The table below lists the calculated band gap, ionisation energy and electron affinity of 15 films that contain oxygen. All values were obtained with PBEsol in Quantum ESPRESSO 7.5. All structures entered the calculations already relaxed, the relaxation having been done with PBE.

```
crystal         crystal structure                    film  band gap (eV)  ionisation energy (eV)  electron affinity (eV)
CO2(100)                 P4_12_12                   8.2 Å          5.002                    9.33                    4.33
Li2O(111)            antifluorite                  10.7 Å          2.986                    3.98                    0.99
Sr2ZrHfO6(001)             P2_1/c                  11.7 Å          3.661                    5.82                    2.15
Sr2SO(11-20)                 R-3m                   5.9 Å          1.479                    3.88                    2.40
SiO2(100)                  Pna2_1                   5.1 Å          5.464                    8.39                    2.93
HfSiO4(001)                P2_1/c                   7.5 Å          3.208                    5.81                    2.60
MgZnO2(10-10)                R-3m                   5.3 Å          1.051                    4.93                    3.88
ZrHfO4(010)                     –  10 Å, O at the surface          3.361                    7.07                    3.71
HfGeO4(001)                I4_1/a                  10.6 Å          3.539                    7.57                    4.03
Nb2O5(100)                   C2/m                   6.5 Å          2.077                    5.91                    3.84
Al2O3(010)                   Pnnm                  19.4 Å          3.166                    7.44                    4.28
SiGeO4(010)                  Cmmm                  12.4 Å          2.082                    7.84                    5.75
ScTaO4(001)                  P2/c                  10.3 Å          3.299                    6.74                    3.44
ZrO2(100)                  Pca2_1                   5.3 Å          3.721                    7.32                    3.60
MgO(0001)                P6_3/mmc                   8.5 Å          3.272                    5.61                    2.33
```

The electron affinity ranges from 0.99 eV for Li2O(111) to 5.75 eV for SiGeO4(010). Read row by row, the table suggests that the electron affinity mostly follows the ionisation energy upward. The tendency does not hold everywhere. For SiO2(100), the ionisation energy is 8.39 eV, above the 4.93 eV of MgZnO2(10-10), but the electron affinity of SiO2(100), 2.93 eV, is smaller than that of MgZnO2(10-10), 3.88 eV.